## Substitution energy and distance to the site's neighbours in point defects in crystals that contain oxygen

For this comparison I took 12 point defects in crystals that contain oxygen and calculated their substitution energy and distance to the site's neighbours with MACE-MPA-0, using MACE.

| crystal | crystal structure | defect | substitution energy (eV) | mean distance to neighbours (Å) |
|---|---|---|---|---|
| Bi2TeO2 | I4/mmm | Se-doped, cell of 25 atoms | −0.209 | 3.73 |
| MgTiAl2O6 | P-3m1 | Li-doped, cell of 40 atoms | 3.934 | 2.12 |
| AlGa2InO6 | R3 | Pb-doped, cell of 40 atoms | 2.414 | 2.27 |
| Zr2HfTiO8 | I-42m | N-doped, cell of 24 atoms | 4.680 | 1.94 |
| MgO2 | Pa-3 | Ca-doped, cell of 48 atoms | −0.523 | 2.31 |
| KNbO3 | Amm2 | Ru-doped, cell of 40 atoms | 6.645 | 2.00 |
| Y2O3 | Ia-3 | Ce-doped, cell of 40 atoms | −0.071 | 2.30 |
| Li3PO4 | Pmn2_1 | Br-doped, cell of 32 atoms | 4.351 | 2.23 |
| Mg2TiGeO6 | R3 | Ga-doped, cell of 40 atoms | 4.689 | 2.03 |
| AlGaO3 | R32 | Pb-doped, cell of 40 atoms | 7.287 | 2.19 |
| CaIn2O4 | spinel | Ag-doped, cell of 28 atoms | 6.290 | 2.29 |
| LuCu2O4 | I4_1/a | Hg-doped, cell of 28 atoms | 1.486 | 2.24 |

Pb-doped AlGaO3 has the highest substitution energy here (7.287 eV), while Ca-doped MgO2 sits at the other end with −0.523 eV. I see a general tendency for the distance to the site's neighbours to be smaller when the substitution energy is higher. It is a tendency, not a law. The tendency does not hold for Pb-doped AlGaO3 compared with N-doped Zr2HfTiO8. Although the substitution energy of Pb-doped AlGaO3 is higher (7.287 eV against 4.680 eV), its distance to the site's neighbours, 2.19 Å, is larger than the 1.94 Å of N-doped Zr2HfTiO8. I treat the defects as neutral and quote their energies for atoms exchanged with the pure elements.